This entry collects density of states near the Fermi level, volume per atom and density for 15 crystals that contain hafnium. The values come from PBE calculations carried out in GPAW. The mean atomic mass column is derived from the formula, not from the calculations.

```
crystal       structure  DOS within 0.2 eV of the Fermi level (states/eV per atom)  mean atomic mass (u)  volume per atom (Å³)  density (g/cm³)
HfCrF6            Fm-3m                                                       0.55                    43                 17.51            4.085
HfSiGe2              Pm                                                       0.59                    88                 21.48            6.799
HfTi4N5            Immm                                                       0.42                    44                 10.11            7.228
HfTiSi2Ge2         F222                                                       0.35                    71                 16.22            7.300
HfTi2N3          I4/mmm                                                       0.37                    53                 10.49            8.343
CaHfRu4Ge4         C2/m                                                       0.53                    91                 17.51            8.662
HfVH3              Cmcm                                                       0.53                    46                  8.70            8.871
HfTiN              Cmmm                                                       0.46                    80                 14.01            9.493
Hf2TiRuN4          Pmmm                                                       0.49                    70                 10.91           10.687
HfN         zinc blende                                                       0.33                    96                 14.93           10.708
Hf2Zn            I4/mmm                                                       0.73                   141                 19.88           11.757
Hf2TaC3            Immm                                                       0.23                    96                 12.10           13.126
Hf2TaC3           P-3m1                                                       0.23                    96                 12.10           13.126
HfGaAu            P-6m2                                                       0.50                   148                 18.28           13.476
HfWC2              R-3m                                                       0.28                    97                 11.37           14.107
```

The mean atomic mass and the density tend to go up and down together across the table. HfVH3 and HfSiGe2 run against this trend. The density of HfVH3 is higher (8.871 g/cm³ versus 6.799 g/cm³), while its mean atomic mass is lower (46 u versus 88 u).

Although the atoms of HfSiGe2 are heavier, it is the less dense of the two, because they take up more room: 21.48 Å³ per atom against 8.70 Å³ for HfVH3. Density is mean atomic mass divided by volume per atom, so the larger volume more than offsets the extra mass. Another exception is Hf2TiRuN4, whose density of 10.687 g/cm³ is higher than the 8.662 g/cm³ of CaHfRu4Ge4, while its mean atomic mass of 70 u is nonetheless lower than that of CaHfRu4Ge4, which is 91 u. The lower density of CaHfRu4Ge4 compared with Hf2TiRuN4, despite its heavier atoms, comes from its larger volume per atom, 17.51 Å³ against 10.91 Å³. As density is mean atomic mass over volume per atom, this accounts for the difference. Of the crystals listed, HfWC2 has the highest density (14.107 g/cm³) and HfCrF6 the lowest (4.085 g/cm³). The 3 crystals that contain carbon have a mean density of 13.453 g/cm³. For the remainder the mean is 8.951 g/cm³.

Volumes from PBE tend to be a little larger than measured ones, which makes the densities slightly low.